The table lists the densities of states near the Fermi level of 14 crystals of space group P-6m2, calculated with LDA in GPAW. Before these calculations, the structures had been relaxed with a different method, PBE+D3(BJ). The mean atomic masses are determined by the formulas, not by the calculations.

<table>
<tr><th>crystal</th><th>DOS within 0.2 eV of the Fermi level (states/eV per atom)</th><th>mean atomic mass (u)</th></tr>
<tr><td>TaBi2SbBr2</td><td>0.486</td><td>147</td></tr>
<tr><td>TaBi2SbI2</td><td>0.711</td><td>162</td></tr>
<tr><td>ZrTeSe</td><td>0.420</td><td>99</td></tr>
<tr><td>SnSbF</td><td>0.472</td><td>86</td></tr>
<tr><td>TiWTe2S2</td><td>0.630</td><td>92</td></tr>
<tr><td>TaBiS4</td><td>0.747</td><td>86</td></tr>
<tr><td>WPCl</td><td>0.654</td><td>83</td></tr>
<tr><td>NbCoS4</td><td>0.747</td><td>47</td></tr>
<tr><td>ScIn2AsP2</td><td>0.140</td><td>69</td></tr>
<tr><td>WMoI2N2</td><td>0.416</td><td>94</td></tr>
<tr><td>BiSbS4</td><td>0.635</td><td>76</td></tr>
<tr><td>SnC7</td><td>0.097</td><td>25</td></tr>
<tr><td>TaBi2SbCl2</td><td>0.462</td><td>132</td></tr>
<tr><td>NbSbTe4</td><td>0.760</td><td>121</td></tr>
</table>

Sorted by mean atomic mass, the crystals show no systematic order in density of states near the Fermi level. The density of states near the Fermi level increases at each step of the series TaBi2SbCl2 0.462 states/eV per atom, TaBi2SbBr2 0.486 states/eV per atom, TaBi2SbI2 0.711 states/eV per atom, in which only one element changes, moving down a group of the periodic table.